Values of density, mean nearest-neighbour distance, formation energy and band gap for crystals that contain hafnium

Listed here are 15 crystals that contain hafnium together with their density, mean nearest-neighbour distance, formation energy and band gap. All values were obtained from r2SCAN+D3(BJ) calculations carried out in the unnamed code.

\begin{tabular}{lrrrr}
\hline
crystal & density (g/cm³) & mean nearest-neighbour distance (Å) & formation energy (eV/atom) & band gap (eV) \\
\hline
Zr2HfTe2Se2S2 (C2) & 5.7 & 2.65 & -1.48 & 0.42 \\
HfSn3Se2S6 (C2/m) & 5.1 & 2.58 & -0.82 & 0.82 \\
Zr2HfSe2S4 (Cm) & 5.1 & 2.57 & -1.78 & 0.95 \\
Hf2TiSe4S2 (C2/m) & 6.2 & 2.55 & -1.57 & 0.37 \\
HfPtSe3S (P3m1) & 7.8 & 2.54 & -1.08 & 0.54 \\
HfTiGe (R3m) & 8.5 & 2.54 & -0.20 & 0.00 \\
HfWS4 (P-3m1) & 6.8 & 2.48 & -1.23 & 0.00 \\
Hf2ReWSe3S5 (Pm) & 7.5 & 2.47 & -1.04 & 0.00 \\
ZrHfTi2S8 (P-1) & 4.1 & 2.45 & -1.72 & 0.55 \\
Hf4N3 (I4/mmm) & 13.7 & 2.22 & -1.68 & 0.00 \\
Zr3HfO8 (Pm-3m) & 7.4 & 2.19 & -3.75 & 3.89 \\
LaHf2CuO6 (P4/mmm) & 8.1 & 2.19 & -3.09 & 1.24 \\
HfO2 (fluorite) & 10.9 & 2.19 & -3.76 & 4.32 \\
KLaHf2O6 (I-42m) & 7.7 & 2.18 & -3.57 & 4.60 \\
ZrHf2TiN2 (Amm2) & 9.9 & 2.16 & -1.40 & 0.00 \\
\hline
\end{tabular}

A higher formation energy tends to go with a smaller band gap, although the relation is not strict. Against this tendency, the band gap of HfSn3Se2S6 is larger than that of Hf4N3, 0.82 eV as opposed to 0.00 eV, even though HfSn3Se2S6 has the higher formation energy of the two (-0.82 eV/atom as opposed to -1.68 eV/atom).